With LDA in Quantum ESPRESSO, the formation energy and maximum atomic spin moment were calculated for 19 crystals of space group P4/mmm. The results are listed in the table. The mean atomic mass is fixed by the formula. It is not obtained from the calculations.

| crystal | formation energy (eV/atom) | mean atomic mass (u) | max. spin moment of an atom (μB) |
|---|---|---|---|
| Fe7CuC2 | 0.15 | 47.8 | 2.647 |
| Mn2Fe5Co3 | 0.07 | 56.6 | 2.568 |
| Fe5Co3Ni2 | 0.06 | 57.3 | 2.631 |
| MnFe3 | 0.05 | 55.6 | 2.208 |
| NiPd | 0.05 | 82.6 | 0.777 |
| Fe5Co3Pd2 | 0.03 | 66.9 | 2.703 |
| Fe2Co9Pt | 0.02 | 69.8 | 2.385 |
| MnFe2Ni3 | -0.01 | 57.1 | 2.262 |
| Fe5Co3Pt2 | -0.03 | 84.6 | 2.661 |
| CoPd6Si | -0.17 | 90.7 | 2.098 |
| Mn3FePt12 | -0.23 | 160.1 | 3.610 |
| Mn6ZnAuN2 | -0.32 | 62.0 | 2.475 |
| Mn6ZnInN2 | -0.35 | 53.8 | 1.006 |
| CdCuF4 | -1.82 | 42.0 | 0.629 |
| CdNiF4 | -1.84 | 41.2 | 1.616 |
| CdCoF4 | -1.97 | 41.2 | 2.564 |
| CdFeF4 | -2.09 | 40.7 | 3.461 |
| SrHfFe2O6 | -2.38 | 47.4 | 1.311 |
| Ba2TaFeO6 | -2.93 | 60.7 | 2.919 |

At the top of the range in maximum atomic spin moment stands Mn3FePt12, with 3.610 μB. At the bottom stands CdCuF4, with 0.629 μB. In this table, no clear relation is seen between maximum atomic spin moment and mean atomic mass. No steady rise or fall in maximum atomic spin moment is found down the group: Fe5Co3Ni2 2.631 μB, Fe5Co3Pd2 2.703 μB, Fe5Co3Pt2 2.661 μB. Only one element is changed.